# Values of lattice parameter a and band gap in crystals of space group I-42d

The table lists the lattice parameter a and band gap of 7 crystals of space group I-42d. All values come from calculations with BEEF-vdW in VASP 6.6.1.

```
crystal  a (Å)  band gap (eV)
GaCuS2   5.412          0.734
CuBiS2   5.905          0.398
Zn2TeSe  6.003          0.973
InAgS2   6.007          0.488
Mg2TeSe  6.276          2.344
AlAgTe2  6.489          1.106
Hf2GeN4  7.381          1.843
```

The table shows a tendency for the band gap to be larger when the lattice parameter a is larger. CuBiS2 runs against this trend. Its lattice parameter a is larger than that of GaCuS2 (5.905 Å against 5.412 Å), yet its band gap is smaller (0.398 eV against 0.734 eV). The lattice parameter a ranges from 5.412 Å for GaCuS2 to 7.381 Å for Hf2GeN4. Averaged over the 3 crystals that contain sulfur, the lattice parameter a is 5.775 Å. The remaining crystals average 6.537 Å.